Crystals that contain lithium: mean nearest-neighbour distance, elastic constant C33 and elastic constant C44

The calculations cover 10 crystals that contain lithium. They were run with SevenNet-0 in SevenNet. The table collects the resulting mean nearest-neighbour distance, elastic constant C33 and elastic constant C44.

```
crystal,structure,mean nearest-neighbour distance (Å),C33 (GPa),C44 (GPa)
LiLaSb2,P4/nmm,3.002,53.18,17.98
Li3LaSbP,P3m1,2.717,82.93,21.64
Li3LaBiP,P3m1,2.710,77.45,20.74
LiAgS,I4/mmm,2.400,44.20,2.52
Li2Cd2PN,R3m,2.362,103.99,27.45
LiHf2InO6,R3,2.060,139.64,43.94
Li2TaSbO6,R-3,2.000,249.53,105.92
Li4TaNb2BiO12,R3,1.974,185.72,58.38
Li3AgO3,P4_2/mnm,1.964,93.93,27.58
CaLi2MgP2O8,P-3,1.718,134.78,45.79
```

The mean nearest-neighbour distance is largest for LiLaSb2 (3.002 Å). It is smallest for CaLi2MgP2O8 (1.718 Å). Crystals with a higher elastic constant C44 mostly have a smaller mean nearest-neighbour distance. This is a tendency, not a strict rule. An exception appears with Li3LaSbP and LiAgS. Of the two, Li3LaSbP has the higher elastic constant C44: 21.64 GPa versus 2.52 GPa. Its mean nearest-neighbour distance, however, is larger: 2.717 Å versus 2.400 Å.